The table below lists the volume per atom, band gap and density of 6 crystals that contain gallium, all of which were calculated with RPBE in Quantum ESPRESSO.

| crystal | structure | volume per atom (Å³) | band gap (eV) | density (g/cm³) |
|---|---|---|---|---|
| Al2GaInN4 | P-42m | 12.3 | 1.75 | 4.96 |
| GaRu | CsCl type | 14.1 | 0.00 | 10.03 |
| GaIr | CsCl type | 14.5 | 0.00 | 15.00 |
| Al2Ga3InN6 | P31m | 12.2 | 1.94 | 5.25 |
| ScGaN2 | P3m1 | 13.5 | 2.11 | 4.40 |
| GaInN2 | P3m1 | 14.1 | 0.25 | 6.24 |

The largest volume per atom in the table belongs to GaIr (14.5 Å³), and the smallest to Al2Ga3InN6 (12.2 Å³). Looking across the table, the volume per atom and the band gap mostly move in opposite directions, so that a larger volume per atom usually comes with a smaller band gap. This tendency does not hold everywhere. ScGaN2 has a larger volume per atom than Al2GaInN4 (13.5 Å³ against 12.3 Å³), yet its band gap of 2.11 eV is larger than the 1.75 eV of Al2GaInN4. The mean volume per atom of the 3 crystals that contain indium is 12.9 Å³. The crystals that remain have a mean volume per atom of 14.0 Å³. The band gaps obtained with RPBE generally fall short of measured values.